This table lists the elastic constant C44, Young's modulus and volume per atom of 12 crystals that contain bismuth. All values were calculated with PET-OMat-S+D3(BJ) in UPET.

```
crystal	structure	C44 (GPa)	Young's modulus (GPa)	volume per atom (Å³)
BiSbTe3	R3m	25.54	44.49	32.885
Bi3Sb5	R3m	24.31	49.92	32.126
BiSb3Se6	R3m	22.79	51.28	26.902
BiSbSe3	R3m	22.00	49.48	27.368
PbBi6S10	R-3m	19.67	51.32	25.562
BiSbSeS2	R3m	19.58	46.99	25.560
Mg3Bi2	P-3m1	17.64	40.20	27.241
Bi2S2O	P4/nmm	14.59	72.78	21.623
YBiSe2S	R3m	13.93	43.93	26.874
NaBeBi	P6_3/mmc	13.67	68.09	23.481
Cs5Sr2Bi3	I4/mmm	7.06	19.18	50.256
BiSbI6	R3	5.82	17.63	41.219
```

The Young's modulus and the volume per atom mostly move in opposite directions: a higher Young's modulus usually comes with a smaller volume per atom. Bi3Sb5 and YBiSe2S go against this tendency. Bi3Sb5 has the higher Young's modulus of the two (49.92 GPa against 43.93 GPa), yet its volume per atom (32.126 Å³) is larger than that of YBiSe2S (26.874 Å³). Bi2S2O has the highest Young's modulus in the table, at 72.78 GPa. The lowest Young's modulus belongs to BiSbI6, at 17.63 GPa.